## Computed substitution energy, maximum gap near the Fermi level and distance to the site's neighbours for a set of carbon-doped crystals that contain phosphorus

Calculated substitution energy, maximum gap near the Fermi level and distance to the site's neighbours are given below for 9 carbon-doped crystals that contain phosphorus. All values were obtained with PBE using VASP 6.6.1.

| crystal | crystal structure | defect | substitution energy (eV) | max. gap near the Fermi level (eV) | mean distance to neighbours (Å) |
|---|---|---|---|---|---|
| AlGa3P4 | P-4m2 | C-doped, cell of 32 atoms | 2.85 | 1.50 | 2.05 |
| GaInP2 | R3m | C-doped, +1.5% biaxial strain in the (0001) plane, cell of 28 atoms | 3.54 | 0.43 | 2.15 |
| B4PN3 | Cm | C-doped, cell of 32 atoms | 0.96 | 0.38 | 1.63 |
| AlGaIn4P6 | Pm | C-doped, cell of 24 atoms | 3.30 | 0.59 | 2.17 |
| Al3B2As3P2 | R3m | C-doped, cell of 30 atoms | 1.04 | 0.69 | 1.57 |
| Al4SbAsP2 | P-42m | C-doped, cell of 32 atoms | 2.33 | 0.34 | 2.02 |
| Al3GaSb2P2 | P-4m2 | C-doped, cell of 32 atoms | 2.09 | 0.35 | 2.04 |
| Ca3PCl3 | Pm-3m | C-doped, cell of 28 atoms | 4.79 | 1.43 | 2.69 |
| AlInAsP | P3m1 | C-doped, cell of 36 atoms | 2.16 | 0.72 | 2.16 |

There is a broad tendency for the distance to the site's neighbours and the substitution energy to rise together, with some exceptions. C-doped AlInAsP and C-doped AlGa3P4 run against this trend. The distance to the site's neighbours of C-doped AlInAsP is larger (2.16 Å versus 2.05 Å), while its substitution energy is lower (2.16 eV versus 2.85 eV).